Here are 9 crystals that contain germanium with their Young's modulus, maximum zone-centre phonon frequency without LO shift and mean nearest-neighbour distance. The values come from PET-OMat-S calculations run in UPET 0.3.1.

```
crystal             Young's modulus (GPa)  max. phonon at Γ, no LO shift (cm⁻¹)  mean nearest-neighbour distance (Å)
Zr10Ge7 (P-31m)                     166.4                                   268                                2.754
ScNbGe2 (Pmn2_1)                    149.6                                   271                                2.661
CoMoSiGe (Pmm2)                     130.6                                   375                                2.525
Pd2Pt4Si2Ge (Immm)                  137.0                                   390                                2.484
Pt2SiGe (Pm)                        123.7                                   382                                2.471
Ti4Ni4Si3Ge (Pm)                    214.6                                   412                                2.408
Si7Ge8C (Cm)                        128.0                                   652                                2.298
Mn6GeSnC2 (P4/mmm)                  165.0                                   664                                2.078
ScGe3B3 (R3m)                        57.2                                   978                                1.968
```

Of all the crystals listed, ScGe3B3 has the highest maximum zone-centre phonon frequency without LO shift and Zr10Ge7 the lowest maximum zone-centre phonon frequency without LO shift: 978 cm⁻¹ and 268 cm⁻¹, respectively. Going up in mean nearest-neighbour distance, the maximum zone-centre phonon frequency without LO shift mostly goes down: a larger mean nearest-neighbour distance tends to come with a lower maximum zone-centre phonon frequency without LO shift. It doesn't hold for Pd2Pt4Si2Ge and Pt2SiGe. With 2.484 Å against 2.471 Å, Pd2Pt4Si2Ge has the larger mean nearest-neighbour distance of the two, yet its maximum zone-centre phonon frequency without LO shift (390 cm⁻¹) is higher than that of Pt2SiGe (382 cm⁻¹).